For each of 16 point defects in crystals that contain cadmium, we calculated the distance to the site's neighbours, substitution energy and change in volume per atom with PET-OMat-S+D3(BJ), using UPET 0.3.1.

\begin{tabular}{lrrrrr}
\hline
crystal & crystal structure & defect & mean distance to neighbours (Å) & substitution energy (eV) & change in volume (\%) \\
\hline
Mg2ZnCdO4 & Pmm2 & Bi-doped, cell of 32 atoms & 2.3911 & 2.229 & 4.79 \\
AlCdAsSe & R3m & Sn-doped, cell of 28 atoms & 2.6787 & 1.299 & 2.38 \\
Al2CdS4 & spinel & In-doped, cell of 28 atoms & 2.5997 & 1.387 & 2.24 \\
CdSe & rock salt & Bi-doped, cell of 32 atoms & 2.9636 & 2.157 & 1.97 \\
MgZnCdS3 & P3m1 & Br-doped, cell of 24 atoms & 2.7802 & 0.204 & 1.84 \\
Zn3Cd2SeS4 & R3m & As-doped, cell of 30 atoms & 2.3911 & 2.326 & 1.26 \\
ZnCd2S3 & P3m1 & Mn-doped, cell of 24 atoms & 2.4243 & 0.252 & 0.47 \\
RbCdF3 & cubic perovskite & Ba-doped, cell of 40 atoms & 2.9634 & -2.246 & 0.46 \\
Cd2HgS3 & P3m1 & P-doped, cell of 36 atoms & 2.4675 & 2.013 & 0.17 \\
MgCd2S3 & P6\_3mc & Hg-doped, cell of 36 atoms & 2.5567 & 1.000 & 0.16 \\
CdHgBr4 & P-4m2 & Te-doped, +0.75\% biaxial strain in the (001) plane, cell of 24 atoms & 2.6977 & 1.711 & 0.14 \\
Al2CdTe4 & I-4 & Zn-doped, cell of 35 atoms & 2.6433 & 0.595 & -0.15 \\
CdCl2 & R-3m & Ga-doped, cell of 36 atoms & 2.4409 & 1.086 & -1.23 \\
CdS & zinc blende & Cr-doped, cell of 32 atoms & 2.3546 & 0.960 & -1.49 \\
CdHgSeS & R3m & Zn-doped, cell of 28 atoms & 2.4267 & -0.288 & -1.75 \\
CdHg4Te5 & I-4m2 & Cu-doped, cell of 30 atoms & 2.5640 & 0.375 & -2.55 \\
\hline
\end{tabular}

Of all the crystals in the table, Bi-doped CdSe has the largest distance to the site's neighbours (2.9636 Å) and Cr-doped CdS has the smallest distance to the site's neighbours (2.3546 Å). Across the table, the distance to the site's neighbours does not follow the change in volume per atom in any obvious way. The defects are neutral, and their energies are for atoms exchanged with the pure elements.